Results for crystals that contain oxygen: band gaps

The following table contains calculated band gaps for 10 crystals that contain oxygen. The calculations were done with HSE06@PBE in GPAW. Prior to these calculations, the crystal structures were relaxed with LDA. The mean atomic mass follows from the formula alone and is not a result of the calculations.

| crystal | band gap (eV) | mean atomic mass (u) |
|---|---|---|
| HfO2 (I4_1/amd) | 6.34 | 70.2 |
| SbPO5 (C2/c) | 4.94 | 33.2 |
| Ta2O5 (C2/m) | 3.89 | 63.1 |
| NaLaSn2O6 (Pmm2) | 3.60 | 49.5 |
| KLaSn2O6 (P4/mmm) | 3.56 | 51.1 |
| Cs4WTeO6 (P3) | 3.31 | 78.3 |
| SnO2 (Pbcn) | 3.29 | 50.2 |
| MoO3 (Pna2_1) | 3.17 | 36.0 |
| MgZn2CdO4 (Pmm2) | 2.40 | 41.4 |
| RbKSn2O3 (R-3m) | 1.55 | 58.6 |

For these crystals, knowing the band gap says little about the mean atomic mass. The smallest band gap in this set is that of RbKSn2O3 (1.55 eV), and the largest is that of HfO2 (6.34 eV).